The table below covers 6 crystals of space group Pm-3m that contain boron. Its columns give the density, lattice parameter a and formation energy. None of these values was measured. They come from LDA calculations in GPAW. The mean atomic mass is listed for comparison. It is worked out from the formula alone.

```
crystal  density (g/cm³)  mean atomic mass (u)  a (Å)  formation energy (eV/atom)
CeRh3B             10.62                    92   4.16                      -0.703
YRh3B               9.68                    82   4.12                      -0.775
CeIr3B             16.43                   146   4.19                      -0.481
CeB6                5.09                    29   4.06                      -0.497
Hf4BC3             12.84                    95   4.62                      -0.853
LaB6                4.92                    29   4.10                      -0.569
```

Compare the lattice parameter a with the mean atomic mass. On the whole, a larger lattice parameter a comes with a higher mean atomic mass. The tendency does not always hold. For Hf4BC3 the lattice parameter a is 4.62 Å, for CeIr3B it is 4.19 Å. The mean atomic mass of Hf4BC3 is 95 u, which is lower than the 146 u of CeIr3B.